Calculated ionisation energy, band gap and electron affinity of films that contain arsenic

We report the calculated ionisation energy, band gap and electron affinity of 12 films that contain arsenic. All values come from LDA runs in SIESTA 5.4.2. Before the calculations, each crystal structure was relaxed with r2SCAN.

```
crystal             crystal structure    film  ionisation energy (eV)  band gap (eV)  electron affinity (eV)
BaCd2As2(10-11)                 P-3m1  10.4 Å                   4.503           0.37                   4.131
CuAsS(100)                       Pnma   5.6 Å                   4.819           0.38                   4.438
Al2Ga3Sb4As(100)                 Imm2   4.3 Å                   5.023           0.85                   4.170
In2SbAs(11-20)                   P3m1   6.7 Å                   5.124           0.73                   4.390
Ga2In3As3P2(11-20)                R3m   8.2 Å                   5.167           1.18                   3.986
GaIn2AsP2(010)                     Cc  12.3 Å                   5.199           1.06                   4.139
In2AsP(11-20)                     R3m   6.3 Å                   5.224           0.56                   4.669
GaAlAs2(11-20)                    R3m   8.0 Å                   5.275           1.11                   4.166
AlGa2SbAs2(11-20)                P3m1   4.1 Å                   5.313           1.57                   3.738
Al3Ga2As5(11-20)                  R3m   6.0 Å                   5.361           0.36                   5.005
Al5SbAs3P(11-20)                  R3m   4.0 Å                   5.649           1.95                   3.697
KNa2AsO4(100)                   I-42m  14.3 Å                   6.242           3.10                   3.137
```

KNa2AsO4(100) has the largest band gap in the table at 3.10 eV, while Al3Ga2As5(11-20) has the smallest at 0.36 eV. Crystals with a larger electron affinity tend to have a smaller band gap. Compared with BaCd2As2(10-11), Al2Ga3Sb4As(100) has a larger electron affinity, 4.170 eV against 4.131 eV, and nevertheless a larger band gap, 0.85 eV against 0.37 eV.